### The lattice parameter a, density and formation energy of crystals of space group P3m1 that contain selenium

For 17 crystals of space group P3m1 that contain selenium, we calculated the lattice parameter a, density and formation energy with PBE, using the unnamed code. The results are collected in the table that follows.

```json
[
  {"crystal": "Mg3SeS2", "a (Å)": 4.10, "density (g/cm³)": 2.46, "formation energy (eV/atom)": -1.367},
  {"crystal": "Mg2Zn2SeS3", "a (Å)": 3.99, "density (g/cm³)": 3.27, "formation energy (eV/atom)": -1.054},
  {"crystal": "CaZrSeC", "a (Å)": 4.26, "density (g/cm³)": 3.49, "formation energy (eV/atom)": -0.489},
  {"crystal": "MgZnSeS", "a (Å)": 4.03, "density (g/cm³)": 3.56, "formation energy (eV/atom)": -0.999},
  {"crystal": "MgZn2SeS2", "a (Å)": 3.97, "density (g/cm³)": 3.71, "formation energy (eV/atom)": -0.950},
  {"crystal": "Mg2ZnCd3Se5S", "a (Å)": 4.24, "density (g/cm³)": 4.47, "formation energy (eV/atom)": -0.832},
  {"crystal": "Cd4SeS3", "a (Å)": 4.24, "density (g/cm³)": 4.82, "formation energy (eV/atom)": -0.646},
  {"crystal": "ZrZnSeC", "a (Å)": 3.79, "density (g/cm³)": 5.15, "formation energy (eV/atom)": 0.009},
  {"crystal": "Cd6TeSe4S", "a (Å)": 4.40, "density (g/cm³)": 5.28, "formation energy (eV/atom)": -0.589},
  {"crystal": "CdPbSe2", "a (Å)": 4.42, "density (g/cm³)": 5.71, "formation energy (eV/atom)": -0.486},
  {"crystal": "ZnPbTeSe", "a (Å)": 4.19, "density (g/cm³)": 5.90, "formation energy (eV/atom)": -0.386},
  {"crystal": "Cd2Hg2SeS3", "a (Å)": 4.26, "density (g/cm³)": 6.07, "formation energy (eV/atom)": -0.395},
  {"crystal": "CdHgSeS", "a (Å)": 4.31, "density (g/cm³)": 6.22, "formation energy (eV/atom)": -0.410},
  {"crystal": "ZnHg2SeS2", "a (Å)": 4.15, "density (g/cm³)": 6.56, "formation energy (eV/atom)": -0.325},
  {"crystal": "HgSn2Te2Se", "a (Å)": 4.41, "density (g/cm³)": 7.16, "formation energy (eV/atom)": -0.215},
  {"crystal": "Hg3Te2Se", "a (Å)": 4.62, "density (g/cm³)": 7.46, "formation energy (eV/atom)": -0.173},
  {"crystal": "PtTeSe", "a (Å)": 3.95, "density (g/cm³)": 9.41, "formation energy (eV/atom)": -0.375}
]
```

Of all the crystals in the table, ZrZnSeC has the highest formation energy, at 0.009 eV/atom, and Mg3SeS2 has the lowest, at -1.367 eV/atom. Crystals with a higher formation energy tend to have a higher density as well. One exception is ZrZnSeC. Its formation energy of 0.009 eV/atom is higher than the -0.410 eV/atom of CdHgSeS, but its density, at 5.15 g/cm³, is lower than that of CdHgSeS, at 6.22 g/cm³. Of the crystals in the table, 5 contain magnesium. Their mean formation energy is -1.040 eV/atom, against -0.373 eV/atom for the others.

A calculation of this sort does not reveal whether all of these crystals can be synthesised. Several may exist only on paper.